# Calculated band gaps of crystals that contain sodium

For 13 crystals that contain sodium, the band gaps given here were obtained from LDA calculations carried out with Elk. The crystal structures used here had been relaxed beforehand with PBE. The mean atomic mass needs no calculation of the crystal and is obtained from the formula alone.

| crystal | band gap (eV) | mean atomic mass (u) |
|---|---|---|
| NaAuTe (P6_3/mmc) | 0.000 | 116 |
| Na2InTl (F-43m) | 0.000 | 91 |
| CsNaHI (P4mm) | 2.729 | 71 |
| NaAgHI (P4mm) | 0.000 | 65 |
| RbNaHI (P4mm) | 2.947 | 59 |
| NaLaO2 (R-3m) | 3.705 | 48 |
| NaSrP (P-62m) | 1.068 | 47 |
| NaLi3TiSe4 (P-43m) | 2.086 | 45 |
| NaFeN (P6_3mc) | 0.258 | 31 |
| NaCl (rock salt) | 4.590 | 29 |
| Na2S (antifluorite) | 2.219 | 26 |
| NaMgF3 (cubic perovskite) | 5.638 | 21 |
| NaHF2 (R-3m) | 6.453 | 15 |

There is a general tendency for the band gap to be smaller in crystals whose mean atomic mass is higher. This is not without exceptions. CsNaHI, whose mean atomic mass of 71 u is higher than that of NaFeN (31 u), has a band gap of 2.729 eV, which is larger than the 0.258 eV of NaFeN.

Band gaps calculated with LDA are usually smaller than measured ones. The calculations do not establish that each of these crystals can be made, and some of them have so far existed only on paper.